Crystals that contain selenium: volume per atom, band gap and bulk modulus

The table lists 10 crystals that contain selenium with their volume per atom, band gap and bulk modulus. Every value comes from my PBEsol calculations in the unnamed plane-wave code.

```
crystal         structure  volume per atom (Å³)  band gap (eV)  bulk modulus (GPa)
ZrHf3Si4Se2S2        I4mm                 17.04           0.00                 126
TlCu2BSe4             I-4                 20.59           0.00                  72
Sc2Ge2Te4Se            Cm                 26.92           0.47                  44
Zn5Te4Se              R3m                 26.78           0.68                  52
Li2YSbTe3Se            Pm                 26.33           0.89                  35
ZnBe2CdTe2Se2          Cm                 23.33           1.32                  58
Mg6TeSe5             C2/m                 21.16           1.36                  61
GeSn3Se2S6             P1                 27.54           1.61                  14
LiInSeS        I2_12_12_1                 24.00           1.87                  36
Mg6Se5S             P-62m                 19.83           2.48                  66
```

Where the volume per atom is larger, the bulk modulus is mostly lower. One case that goes against this is Sc2Ge2Te4Se and Li2YSbTe3Se: Sc2Ge2Te4Se has the larger volume per atom of the two (26.92 Å³ against 26.33 Å³), yet its bulk modulus of 44 GPa is higher than the 35 GPa of Li2YSbTe3Se. The 5 crystals that contain tellurium have a mean volume per atom of 24.90 Å³. For the others it is 21.80 Å³. The spread in volume per atom is set by GeSn3Se2S6, at 27.54 Å³, and ZrHf3Si4Se2S2, at 17.04 Å³.

Whether all these crystals can be made is not something these calculations reveal, and some of them exist only on paper.